This table collects calculated density of states near the Fermi level and Fermi velocity for 6 crystals that contain bismuth, obtained with LDA in ABINIT 10.8.3. Before these calculations, the structures were relaxed with a different method, PBEsol. The mean atomic mass in the table is not a calculated result but follows directly from the formula.

```
crystal  structure  DOS within 0.2 eV of the Fermi level (states/eV per atom)  mean atomic mass (u)  mean Fermi velocity (×10⁵ m/s)
In2BiP         R3m                                                      0.172                 117.4                            3.94
TiBi     NiAs type                                                      0.957                 128.4                            2.19
MnBi     NiAs type                                                      0.536                 132.0                            5.32
PdBi     NiAs type                                                      0.480                 157.7                            8.55
TlBi          R-3m                                                      0.599                 206.7                            9.51
TlBi     CsCl type                                                      0.596                 206.7                           10.77
```

As a tendency, the mean atomic mass increases with the Fermi velocity, so crystals with a higher Fermi velocity mostly show a higher mean atomic mass. Compared with TiBi, In2BiP has a higher Fermi velocity (3.94 ×10⁵ m/s against 2.19 ×10⁵ m/s) but a lower mean atomic mass (117.4 u against 128.4 u), which runs against the trend.